SIESTA was used to calculate the lattice parameter a and minimum direct gap of 13 crystals of space group P3m1 that contain sulfur with PBE+D3, and the results were entered in the table. The mean atomic mass came from the formula alone and needed no calculation.

```
crystal	mean atomic mass (u)	a (Å)	minimum direct gap (eV)
Cd5HgSe4S2	95.2	4.258	0.401
Cd5SnSe4S2	88.4	4.257	0.811
MgCd5Se4S2	80.5	4.234	1.018
ZnCd5Se4S2	84.0	4.193	0.847
In4TeSe2S	97.1	4.137	0.151
ZnCdSeS	72.2	4.019	0.814
MgZn3Se2S2	55.3	3.942	1.722
Zn5CdSeS5	56.5	3.881	1.474
Zn3In2S6	56.2	3.873	0.200
Ga4TeSeS2	68.7	3.820	0.397
SnSeS	76.6	3.809	0.828
Ga4Se3S	68.5	3.783	0.810
Al4Se3S	47.1	3.726	2.156
```

A higher mean atomic mass mostly went together with a larger lattice parameter a. Not every crystal followed this tendency. SnSeS, with a mean atomic mass of 76.6 u, had a higher mean atomic mass than MgZn3Se2S2 (55.3 u), yet its lattice parameter a of 3.809 Å was smaller than the 3.942 Å of MgZn3Se2S2. The tendency did not hold for In4TeSe2S and Cd5SnSe4S2 either. Of the two, In4TeSe2S had the higher mean atomic mass (97.1 u, against 88.4 u for Cd5SnSe4S2), and yet the lattice parameter a of In4TeSe2S, 4.137 Å, was smaller than the 4.257 Å of Cd5SnSe4S2. The largest lattice parameter a was calculated for Cd5HgSe4S2, at 4.258 Å, and the smallest lattice parameter a for Al4Se3S, at 3.726 Å.